This table gives calculated effective electron mass and band gap for 7 crystals of space group P4/nmm. The calculations used PBE and were run in FLEUR. The structures come from an earlier relaxation with PBEsol.

| crystal | electron mass (mₑ) | band gap (eV) |
|---|---|---|
| KAgTe | 0.14 | 0.831 |
| ScInN2 | 0.31 | 0.492 |
| CaIF | 0.67 | 4.124 |
| PbClF | 0.43 | 3.494 |
| BaLiTeF | 0.50 | 2.655 |
| BaAuTeF | 0.35 | 0.681 |
| YClO | 0.53 | 4.985 |

By effective electron mass, CaIF comes out on top with 0.67 mₑ and KAgTe at the bottom with 0.14 mₑ. There is a clear tendency here. Where the band gap is larger, the effective electron mass is usually larger too. KAgTe and ScInN2 run the other way. The band gap of KAgTe, at 0.831 eV, is larger than the 0.492 eV of ScInN2, yet the effective electron mass of KAgTe is smaller, at 0.14 mₑ against 0.31 mₑ. The 4 crystals that contain fluorine have a mean effective electron mass of 0.49 mₑ, the rest one of 0.33 mₑ.